**Longitudinal speed of sound, Fermi velocity and lattice parameter a of crystals of the Cu3Au type**

VASP calculations with rev-vdW-DF2 gave the longitudinal speed of sound, Fermi velocity and lattice parameter a of the 7 crystals of the Cu3Au type set out in the table.

| crystal | longitudinal speed of sound (km/s) | mean Fermi velocity (×10⁵ m/s) | a (Å) |
|---|---|---|---|
| PtRu3 | 6.240 | 5.72 | 3.821 |
| NiPd3 | 4.881 | 2.56 | 3.825 |
| NiPt3 | 4.426 | 3.03 | 3.856 |
| TiZn3 | 4.890 | 3.47 | 3.896 |
| MnPt3 | 4.490 | 3.92 | 3.903 |
| LuGa3 | 3.757 | 8.02 | 4.181 |
| MgGa3 | 3.501 | 12.11 | 4.193 |

Longitudinal speed of sound runs from 3.501 km/s for MgGa3 up to 6.240 km/s for PtRu3. On the whole, crystals with a larger lattice parameter a have a lower longitudinal speed of sound. The tendency is not without exceptions. TiZn3 goes against this: its lattice parameter a is larger than that of NiPd3 (3.896 Å against 3.825 Å), yet its longitudinal speed of sound is higher (4.890 km/s against 4.881 km/s). Averaged over the 3 crystals that contain platinum, the longitudinal speed of sound is 5.052 km/s. For the remainder the average is 4.257 km/s. Nearly matching lattice parameter a values, 3.821 Å for PtRu3 and 3.825 Å for NiPd3, sit alongside a clear difference in longitudinal speed of sound, 6.240 km/s against 4.881 km/s.